For 12 crystals of space group Pmm2 that contain iridium, the table gives the lattice parameter c and volume per atom as calculated with PBEsol in GPAW 26.7.0.

| crystal | c (Å) | volume per atom (Å³) |
|---|---|---|
| Ag2AuIr | 4.855 | 16.071 |
| AgIrW2 | 4.902 | 15.147 |
| AgIrWMo | 4.912 | 15.067 |
| IrMo3 | 4.880 | 14.977 |
| PtIrW2 | 4.860 | 14.858 |
| PtIr5W6 | 4.828 | 14.753 |
| Pt2Ir2WMo3 | 4.857 | 14.710 |
| CuIrW2 | 4.772 | 14.206 |
| CuIrWMo | 4.773 | 14.105 |
| IrRu3 | 4.678 | 13.487 |
| Ni3Ir | 4.347 | 11.514 |
| Co3Ir | 4.381 | 11.473 |

At 16.071 Å³, the volume per atom of Ag2AuIr is the largest in the table. At 11.473 Å³, that of Co3Ir is the smallest. In most cases, a crystal with a larger lattice parameter c also has a larger volume per atom. Compare IrMo3 and Ag2AuIr: the lattice parameter c of IrMo3 is larger (4.880 Å against 4.855 Å), but its volume per atom is smaller (14.977 Å³ against 16.071 Å³).